We calculate minimum direct gap and effective electron mass for 11 crystals that contain cadmium with revTPSS, running VASP 6.6.1, and list the results below. Before these calculations, another method, r2SCAN, relaxes the crystal structures. Mean atomic mass needs no calculation. The formula fixes it.

```
crystal      structure  minimum direct gap (eV)  electron mass (mₑ)  mean atomic mass (u)
CdPbSe2           R-3m                     0.85               0.204                   119
Zn3Cd5Se4S4         Cm                     0.92               0.111                    75
Zn2Cd4Se3S3       P3m1                     0.92               0.114                    76
ZnCdSn4O10        Amm2                     1.03               0.200                    51
CdS             P6_3mc                     1.24               0.132                    72
Sc2Cd3SnO8          Cm                     1.25               0.290                    48
Cd3SiGe2N6        C2/m                     1.30               0.128                    50
Cd4Pb2Se3S3       P3m1                     1.46               0.327                   100
Mg2ZnCdO4         R-3m                     1.82               0.242                    36
Cd2SiH2O5         Imm2                     2.59               0.401                    33
Al3GaCd2S8          C2                     2.80               0.256                    45
```

The effective electron mass and the minimum direct gap tend to rise together here: a larger effective electron mass usually comes with a larger minimum direct gap. Not every pair follows the pattern. For CdPbSe2 and Cd3SiGe2N6, the effective electron masses are 0.204 mₑ and 0.128 mₑ, so CdPbSe2 has the larger effective electron mass, yet the minimum direct gaps are 0.85 eV and 1.30 eV, and the minimum direct gap of CdPbSe2 is the smaller one. Likewise, the comparison of Sc2Cd3SnO8 with Mg2ZnCdO4 runs against the tendency. Sc2Cd3SnO8 has the larger effective electron mass, 0.290 mₑ compared with 0.242 mₑ, but its minimum direct gap of 1.25 eV is smaller than the 1.82 eV we compute for Mg2ZnCdO4. For the effective electron mass, Cd2SiH2O5 leads the table with 0.401 mₑ, and Zn3Cd5Se4S4 comes last with 0.111 mₑ. For the 4 entries that contain oxygen, the mean effective electron mass comes to 0.283 mₑ. The other entries give 0.182 mₑ.